**Crystals of space group R3: density, volume per atom and Debye temperature**

The density, volume per atom and Debye temperature given here for 13 crystals of space group R3 were obtained by calculation, using SevenNet-l3i5 as implemented in SevenNet 0.13.0.

<table>
<tr><th>crystal</th><th>density (g/cm³)</th><th>volume per atom (Å³)</th><th>elastic Debye temperature (K)</th></tr>
<tr><td>GaIn5N6</td><td>6.6</td><td>15.297</td><td>389.14</td></tr>
<tr><td>AlGa3O6</td><td>5.7</td><td>9.715</td><td>635.69</td></tr>
<tr><td>TiZn2GeO6</td><td>5.6</td><td>10.261</td><td>570.66</td></tr>
<tr><td>YTi3O6</td><td>4.7</td><td>11.550</td><td>460.91</td></tr>
<tr><td>Ta3Nb3AlPt</td><td>12.3</td><td>17.640</td><td>252.59</td></tr>
<tr><td>LiHfTiBiO6</td><td>7.1</td><td>12.528</td><td>360.38</td></tr>
<tr><td>La2LuScO6</td><td>6.0</td><td>16.347</td><td>382.30</td></tr>
<tr><td>Ti2FeNiO6</td><td>4.8</td><td>10.620</td><td>445.52</td></tr>
<tr><td>MgZnGe2O6</td><td>5.4</td><td>10.224</td><td>555.61</td></tr>
<tr><td>CoNi3O6</td><td>5.9</td><td>9.349</td><td>464.84</td></tr>
<tr><td>LuAlGa2O6</td><td>7.0</td><td>10.429</td><td>500.76</td></tr>
<tr><td>Y3TiO6</td><td>4.9</td><td>13.816</td><td>415.40</td></tr>
<tr><td>NaLiTaNbO6</td><td>5.6</td><td>11.858</td><td>422.07</td></tr>
</table>

As a general tendency, the volume per atom is smaller where the Debye temperature is higher. Not every pair follows the trend. TiZn2GeO6, whose Debye temperature is higher than that of CoNi3O6 (570.66 K versus 464.84 K), has a volume per atom of 10.261 Å³, which is larger than the 9.349 Å³ found for CoNi3O6. Of all crystals in the table, AlGa3O6 has the highest Debye temperature (635.69 K) and Ta3Nb3AlPt the lowest (252.59 K).